For 9 crystals that contain cobalt, Fermi velocity, degree of spin polarisation near the Fermi level and mean nearest-neighbour distance were calculated with PBEsol, using Quantum ESPRESSO. The results are collected below.

```
crystal      structure  mean Fermi velocity (×10⁵ m/s)  degree of spin polarisation (%)  mean nearest-neighbour distance (Å)
CoHgO2             R3m                             2.0                              0.3                               1.9138
MnCoSe    half-Heusler                             3.0                             98.6                               2.3931
Mn2FeCo           Immm                             2.2                             38.3                               2.3990
MnFeCoNi          P4mm                             2.5                             12.5                               2.4062
FeCoNi2           Pmmm                             1.7                              9.8                               2.4421
Co3Mo       Cu3Au type                             2.4                              2.8                               2.5015
MnCoTe    half-Heusler                             4.5                            100.0                               2.5080
CoPt           WC type                             3.8                             62.7                               2.6108
CoPt              R-3m                             4.1                             64.3                               2.6202
```

A higher Fermi velocity tends to come with a higher degree of spin polarisation near the Fermi level. Compare CoHgO2 and FeCoNi2. With 2.0 ×10⁵ m/s, the Fermi velocity of CoHgO2 is higher than the 1.7 ×10⁵ m/s of FeCoNi2, yet its degree of spin polarisation near the Fermi level, 0.3 %, is lower than 9.8 %. Crystals that contain iron, 3 in number, average 20.2 % in degree of spin polarisation near the Fermi level, compared with 54.8 % for the rest.